### Crystals of two elements: refractive index, shear modulus and effective hole mass

Values of refractive index, shear modulus and effective hole mass for 10 crystals of two elements. They were calculated in VASP 6.6.1 with PBE+D3(BJ). The column for mean atomic mass is not computed. It is taken from the chemical formula.

| crystal | structure | long-wavelength refractive index | shear modulus (GPa) | mean atomic mass (u) | hole mass (mₑ) |
|---|---|---|---|---|---|
| AsI3 | R-3 | 2.941 | 10 | 113.91 | 0.941 |
| MgI2 | CdI2 type | 2.089 | 11 | 92.70 | 0.682 |
| MoSe2 | R3m | 3.830 | 41 | 84.63 | 0.888 |
| HfS2 | CdI2 type | 3.005 | 29 | 80.87 | 0.664 |
| P2Se3 | P2_1/c | 3.255 | 15 | 59.77 | 0.758 |
| BeBr2 | Ibam | 1.767 | 7 | 56.27 | 2.541 |
| MoS2 | P6_3/mmc | 3.569 | 46 | 53.36 | 0.707 |
| ZrS2 | CdI2 type | 3.183 | 28 | 51.78 | 0.625 |
| SiS2 | P4_2/nmc | 2.312 | 21 | 30.74 | 0.969 |
| BeCl2 | Ibam | 1.628 | 7 | 26.64 | 3.073 |

A higher shear modulus mostly goes with a higher refractive index in this table. Compare HfS2 with P2Se3. HfS2 has the higher shear modulus (29 GPa against 15 GPa), but its refractive index is lower (3.005 against 3.255). Mean shear modulus: 31 GPa for the 4 crystals that contain sulfur, 15 GPa for the rest.